Results for crystals that contain titanium: volume per atom, formation energy and density

The table below holds the volume per atom, formation energy and density of 17 crystals that contain titanium, obtained from PBEsol calculations performed in CP2K. Mean atomic masses follow from the composition and are not outputs of the calculations.

| crystal | volume per atom (Å³) | formation energy (eV/atom) | mean atomic mass (u) | density (g/cm³) |
|---|---|---|---|---|
| TiAl2W3C2 (P3m1) | 13.1 | -0.281 | 84.7 | 10.722 |
| TiSiPb2O6 (Fm-3m) | 11.2 | -2.226 | 58.6 | 8.665 |
| TiAlRu2 (Heusler) | 13.8 | -0.731 | 69.2 | 8.327 |
| ZrTi2Pb3O9 (Pm) | 13.3 | -2.446 | 63.5 | 7.926 |
| TiW2MoSi8 (Cmmm) | 13.6 | -0.520 | 61.3 | 7.516 |
| TiCo6Si3Ge3 (P-6m2) | 12.1 | -0.433 | 54.1 | 7.453 |
| HfTiSn2O8 (C2/m) | 12.0 | -2.446 | 49.3 | 6.798 |
| TiGe2 (Fddd) | 16.0 | -0.476 | 64.4 | 6.683 |
| SrCaTiPtO6 (I-4) | 11.8 | -2.435 | 46.7 | 6.579 |
| HfTiGe2O8 (P-1) | 10.6 | -2.468 | 41.6 | 6.551 |
| ZrTi7N8 (P2/m) | 9.7 | -1.979 | 33.6 | 5.760 |
| Ti2TaNbAl8 (Cm) | 15.9 | -0.364 | 48.8 | 5.098 |
| CsTiI3 (cubic perovskite) | 38.0 | -1.175 | 112.3 | 4.902 |
| SrCaTi2O6 (P4/mmm) | 11.7 | -3.246 | 31.9 | 4.536 |
| Ti2CN (P-6m2) | 11.4 | -1.265 | 30.4 | 4.440 |
| TiSiN2O (Cm) | 13.0 | -1.802 | 24.0 | 3.053 |
| CaTi2S4 (spinel) | 21.4 | -1.510 | 37.7 | 2.929 |

TiAl2W3C2 has the highest density in the table at 10.722 g/cm³, while CaTi2S4 has the lowest at 2.929 g/cm³. In most cases, the density is higher where the mean atomic mass is higher. CsTiI3 departs from this trend: its mean atomic mass of 112.3 u exceeds the 54.1 u of TiCo6Si3Ge3, yet its density of 4.902 g/cm³ is lower than the 7.453 g/cm³ of TiCo6Si3Ge3. CsTiI3 is the less dense of the two despite its heavier atoms, because they occupy more space: 38.0 Å³ per atom against 12.1 Å³ for TiCo6Si3Ge3. The 3 crystals that contain nitrogen have a mean density of 4.418 g/cm³, the others one of 6.763 g/cm³.